Here I report calculated defect formation energy, outward shift of the neighbours and maximum shift of a host atom for 11 point defects in crystals that contain oxygen. All values come from MACE-MPA-0 calculations carried out in MACE.

| crystal | crystal structure | defect | defect formation energy (eV) | mean outward shift of neighbours (Å) | max. shift of a host atom (Å) |
|---|---|---|---|---|---|
| TiO2 | C222_1 | Ti vacancy, cell of 35 atoms | 3.939 | -0.048 | 1.4 |
| SiGe2SnO8 | Immm | O vacancy (next to 2 Ge and 1 Sn), cell of 35 atoms | 3.911 | -0.204 | 0.8 |
| HfGeO4 | Cmmm | O vacancy (next to 1 Ge and 2 Hf), −0.8% biaxial strain in the (010) plane, cell of 23 atoms | 5.383 | -0.089 | 0.5 |
| NaNbO3 | R-3 | Nb-on-Na antisite, cell of 40 atoms | 2.472 | -0.229 | 0.3 |
| Mg2ZnCdO4 | Cm | Zn vacancy (site 1 of 2), cell of 31 atoms | 3.311 | 0.113 | 0.2 |
| Al2Cd3SnO8 | Cm | Cd vacancy (site 2 of 3), cell of 27 atoms | 4.469 | 0.094 | 0.2 |
| SiGeO4 | I-4 | Ge-on-Si antisite, cell of 30 atoms | 3.507 | 0.127 | 0.1 |
| Zr3HfO8 | Amm2 | O vacancy (site 2 of 6), cell of 23 atoms | 5.714 | 0.028 | 0.1 |
| Mg2BiSb3O12 | Cmm2 | Mg vacancy (site 1 of 2), cell of 35 atoms | 9.180 | 0.022 | 0.1 |
| Zr2CO | R-3m | C vacancy, cell of 27 atoms | 2.647 | 0.036 | 0.1 |
| ZrHf2TiO8 | I-4 | Zr-on-Hf antisite (4-fold site), cell of 24 atoms | 0.602 | 0.028 | 0.0 |

I find no clear relation between the maximum shift of a host atom and the defect formation energy in this set. At the upper end of the defect formation energy values lies the Mg vacancy in Mg2BiSb3O12 with 9.180 eV. At the lower end lies the Zr-on-Hf antisite in ZrHf2TiO8 with 0.602 eV.